### Calculated density of states near the Fermi level and maximum atomic spin moment for crystals that contain lanthanum

What follows is a table of density of states near the Fermi level and maximum atomic spin moment for 6 crystals that contain lanthanum, computed with LDA in GPAW. The crystal structures had been relaxed with PBE before these calculations.

| crystal | structure | DOS within 0.2 eV of the Fermi level (states/eV per atom) | max. spin moment of an atom (μB) |
|---|---|---|---|
| La2Al3Fe | R-3m | 1.0 | 2.15 |
| LaMn2Ge2 | I4/mmm | 0.7 | 1.97 |
| LaCrGe3 | P6_3/mmc | 0.4 | 1.34 |
| LaRuBi2O6 | R3 | 0.5 | 0.74 |
| LiLaRu2O6 | P4/mmm | 0.7 | 0.00 |
| La2MnCoSi2 | P-4m2 | 1.0 | 0.00 |

There's no obvious connection between density of states near the Fermi level and maximum atomic spin moment in these numbers.